**Calculated mean nearest-neighbour distance and surface energy of films that contain cadmium**

We report the calculated mean nearest-neighbour distance and surface energy of 6 films that contain cadmium. All values come from PET-MAD-S 1.6 runs in UPET.

```
crystal          crystal structure    film  mean nearest-neighbour distance (Å)  surface energy (J/m²)
MgCdTe2(11-20)                P3m1   9.1 Å                                 2.76                   0.30
ZnCd3Se4(11-20)               P3m1  10.5 Å                                 2.54                   0.30
Cd3TeSeS(010)                 Imm2   6.6 Å                                 2.59                   0.38
MgCd2S3(100)                Pmn2_1   8.2 Å                                 2.44                   0.52
CdF2(110)                 fluorite  15.2 Å                                 2.30                   0.73
CsLaCdN2(100)               Cmc2_1   5.6 Å                                 2.39                   0.82
```

In most cases, the mean nearest-neighbour distance is smaller where the surface energy is higher. Cd3TeSeS(010) departs from this trend: its surface energy of 0.38 J/m² exceeds the 0.30 J/m² of ZnCd3Se4(11-20), yet its mean nearest-neighbour distance of 2.59 Å is larger than the 2.54 Å of ZnCd3Se4(11-20).